The table below lists the formation energy, density and mean nearest-neighbour distance of 9 crystals of space group Pmmn, all calculated with MACE-MPA-0 in MACE.

| crystal | formation energy (eV/atom) | density (g/cm³) | mean nearest-neighbour distance (Å) |
|---|---|---|---|
| InBN2 | −0.064 | 5.05 | 1.6137 |
| CsNa2BO3 | −2.057 | 3.72 | 1.9214 |
| ScTiN2 | −1.876 | 4.81 | 2.1501 |
| HfNb3C4 | −0.590 | 9.05 | 2.2555 |
| HfNb3Si4 | −0.373 | 7.27 | 2.6042 |
| WSiGe | −0.148 | 10.97 | 2.6289 |
| AlInSe2 | −0.581 | 5.05 | 2.6348 |
| HfNb3Ge4 | −0.287 | 8.94 | 2.6663 |
| PtIr3 | 0.045 | 21.97 | 2.7087 |

Of all the crystals listed, PtIr3 has the highest formation energy (0.045 eV/atom) and CsNa2BO3 the lowest (−2.057 eV/atom). There is a general tendency for the formation energy to be higher where the density is higher. HfNb3C4 and InBN2 go against this tendency: with a density of 9.05 g/cm³, HfNb3C4 exceeds InBN2 (5.05 g/cm³) in this respect, yet its formation energy, −0.590 eV/atom, is lower than that of InBN2, −0.064 eV/atom. Replacing one element by its heavier group neighbours raises the formation energy at each step: HfNb3C4 −0.590 eV/atom, HfNb3Si4 −0.373 eV/atom, HfNb3Ge4 −0.287 eV/atom.